For 20 point defects in crystals that contain silicon, the change in volume per atom, density of states near the Fermi level and distance to the site's neighbours were calculated with r2SCAN using VASP 6.6.1, and the results are collected in the table below.

```json
[
  {"crystal": "TiSi2", "crystal structure": "Fddd", "defect": "25% V", "change in volume (%)": -2.92, "DOS within 0.4 eV of the Fermi level (states/eV per atom)": 0.293, "mean distance to neighbours (Å)": 2.623},
  {"crystal": "NiPdSi2", "crystal structure": "Pmm2", "defect": "25% C", "change in volume (%)": -2.17, "DOS within 0.4 eV of the Fermi level (states/eV per atom)": 0.307, "mean distance to neighbours (Å)": 2.538},
  {"crystal": "ZrTiSi2", "crystal structure": "Pmc2_1", "defect": "25% Nb", "change in volume (%)": -2.08, "DOS within 0.4 eV of the Fermi level (states/eV per atom)": 0.367, "mean distance to neighbours (Å)": 2.694},
  {"crystal": "Si7Sn3", "crystal structure": "I-4m2", "defect": "16.7% Al", "change in volume (%)": -1.99, "DOS within 0.4 eV of the Fermi level (states/eV per atom)": 0.119, "mean distance to neighbours (Å)": 2.632},
  {"crystal": "Mo3Si5C8", "crystal structure": "P3m1", "defect": "4.17% N", "change in volume (%)": -0.58, "DOS within 0.4 eV of the Fermi level (states/eV per atom)": 0.377, "mean distance to neighbours (Å)": 1.939},
  {"crystal": "NbSi2", "crystal structure": "P6_222", "defect": "16.7% Ta", "change in volume (%)": -0.12, "DOS within 0.4 eV of the Fermi level (states/eV per atom)": 0.300, "mean distance to neighbours (Å)": 2.705},
  {"crystal": "Ti5Si3", "crystal structure": "P6_3/mcm", "defect": "10% Nb", "change in volume (%)": 0.22, "DOS within 0.4 eV of the Fermi level (states/eV per atom)": 0.700, "mean distance to neighbours (Å)": 3.001},
  {"crystal": "V3Si", "crystal structure": "Pm-3n", "defect": "As-doped, cell of 32 atoms", "change in volume (%)": 0.29, "DOS within 0.4 eV of the Fermi level (states/eV per atom)": 1.152, "mean distance to neighbours (Å)": 2.645},
  {"crystal": "Pt8Si3Ge", "crystal structure": "C2/m", "defect": "11.1% Ga", "change in volume (%)": 0.30, "DOS within 0.4 eV of the Fermi level (states/eV per atom)": 0.273, "mean distance to neighbours (Å)": 2.528},
  {"crystal": "PdIrSi2", "crystal structure": "Pmm2", "defect": "8.33% Ga", "change in volume (%)": 0.40, "DOS within 0.4 eV of the Fermi level (states/eV per atom)": 0.287, "mean distance to neighbours (Å)": 2.727},
  {"crystal": "Nb4CoSi", "crystal structure": "P4/mcc", "defect": "As-doped, cell of 24 atoms", "change in volume (%)": 0.56, "DOS within 0.4 eV of the Fermi level (states/eV per atom)": 0.807, "mean distance to neighbours (Å)": 2.687},
  {"crystal": "Nb3Si", "crystal structure": "Pm-3n", "defect": "Al-doped, cell of 32 atoms", "change in volume (%)": 0.64, "DOS within 0.4 eV of the Fermi level (states/eV per atom)": 1.040, "mean distance to neighbours (Å)": 2.895},
  {"crystal": "SiGeSn2", "crystal structure": "P3m1", "defect": "6.25% Bi", "change in volume (%)": 0.88, "DOS within 0.4 eV of the Fermi level (states/eV per atom)": 0.169, "mean distance to neighbours (Å)": 2.880},
  {"crystal": "CoNi3Si2", "crystal structure": "Pmc2_1", "defect": "Ge-doped, cell of 24 atoms", "change in volume (%)": 1.10, "DOS within 0.4 eV of the Fermi level (states/eV per atom)": 0.499, "mean distance to neighbours (Å)": 2.432},
  {"crystal": "MoSiC2", "crystal structure": "P3m1", "defect": "12.5% Ga", "change in volume (%)": 1.22, "DOS within 0.4 eV of the Fermi level (states/eV per atom)": 0.382, "mean distance to neighbours (Å)": 2.011},
  {"crystal": "TiMoSi2", "crystal structure": "Pmn2_1", "defect": "12.5% Zr", "change in volume (%)": 1.37, "DOS within 0.4 eV of the Fermi level (states/eV per atom)": 0.517, "mean distance to neighbours (Å)": 2.697},
  {"crystal": "Si", "crystal structure": "I4_1/amd", "defect": "In-doped, cell of 48 atoms", "change in volume (%)": 1.82, "DOS within 0.4 eV of the Fermi level (states/eV per atom)": 0.351, "mean distance to neighbours (Å)": 2.809},
  {"crystal": "Si4C", "crystal structure": "I-4m2", "defect": "6.25% Sb", "change in volume (%)": 3.06, "DOS within 0.4 eV of the Fermi level (states/eV per atom)": 0.132, "mean distance to neighbours (Å)": 2.491},
  {"crystal": "Ti2SiGe", "crystal structure": "Pmma", "defect": "25% Sb", "change in volume (%)": 3.74, "DOS within 0.4 eV of the Fermi level (states/eV per atom)": 0.573, "mean distance to neighbours (Å)": 2.742},
  {"crystal": "Pd2SiGe", "crystal structure": "Pmc2_1", "defect": "25% Bi", "change in volume (%)": 5.57, "DOS within 0.4 eV of the Fermi level (states/eV per atom)": 0.304, "mean distance to neighbours (Å)": 2.822}
]
```

The highest density of states near the Fermi level in the table belongs to As-doped V3Si (1.152 states/eV per atom). The lowest density of states near the Fermi level belongs to Si7Sn3 with 16.7% Al (0.119 states/eV per atom). In this table the density of states near the Fermi level and the distance to the site's neighbours vary without any obvious connection to one another. The 3 crystals that contain niobium have a mean density of states near the Fermi level of 0.716 states/eV per atom, against 0.400 states/eV per atom for the rest.